Listed below are 9 films with (11-20) faces. For each, the minimum direct gap and electron affinity were calculated with HSE06, using VASP. Atomic positions and cells were relaxed beforehand with PBEsol.

| crystal | crystal structure | film | minimum direct gap (eV) | electron affinity (eV) |
|---|---|---|---|---|
| NaSnN(11-20) | P6_3mc | 5.0 Å | 1.0 | 3.09 |
| SnPbTe2(11-20) | R-3m | 9.0 Å | 1.1 | 3.77 |
| InN(11-20) | wurtzite | 10.6 Å | 1.2 | 4.74 |
| Al2BiAs(11-20) | P3m1 | 8.5 Å | 1.6 | 3.52 |
| GaInAs2(11-20) | P3m1 | 10.3 Å | 1.6 | 3.72 |
| Si(11-20) | P6_3/mmc | 7.6 Å, H-capped | 2.7 | 2.97 |
| Na2YBiS4(11-20) | – | 8 Å, Y at the surface | 3.6 | 2.03 |
| CsRbTiF6(11-20) | P3m1 | 12.1 Å | 6.6 | 2.77 |
| CsRbSnF6(11-20) | P3m1 | 12.4 Å | 7.4 | 2.36 |

InN(11-20) has the largest electron affinity, with 4.74 eV. Na2YBiS4(11-20) has the smallest, with 2.03 eV. Crystals with a larger minimum direct gap mostly have a smaller electron affinity. This is a tendency, and exceptions occur. Against the trend, the electron affinity of InN(11-20) is larger than that of NaSnN(11-20), at 4.74 eV against 3.09 eV. This holds although the minimum direct gap of InN(11-20) is larger, at 1.2 eV against 1.0 eV.